### Band gap and minimum optical phonon frequency computed for a set of crystals of space group P4/mmm that contain fluorine

The table lists 8 crystals of space group P4/mmm that contain fluorine with their band gap and minimum optical phonon frequency. We calculated these values with PBEsol, using VASP.

| crystal | band gap (eV) | min. optical phonon at Γ (cm⁻¹) |
|---|---|---|
| AlH2F | 1.93 | 218.1 |
| K2PdF4 | 1.36 | 101.9 |
| GaH2F | 0.00 | 97.3 |
| InH2F | 0.00 | 68.4 |
| K4HF3 | 3.58 | 61.5 |
| InHF2 | 0.88 | 29.9 |
| RbMgCuF4 | 0.00 | -56.6 |
| ScTlF4 | 4.42 | -65.1 |

Knowing the minimum optical phonon frequency of a crystal here does not indicate its band gap in any clear way. The phonon frequencies are tabulated below. A negative value represents an imaginary mode. Such a mode means the structure is not stable in this form.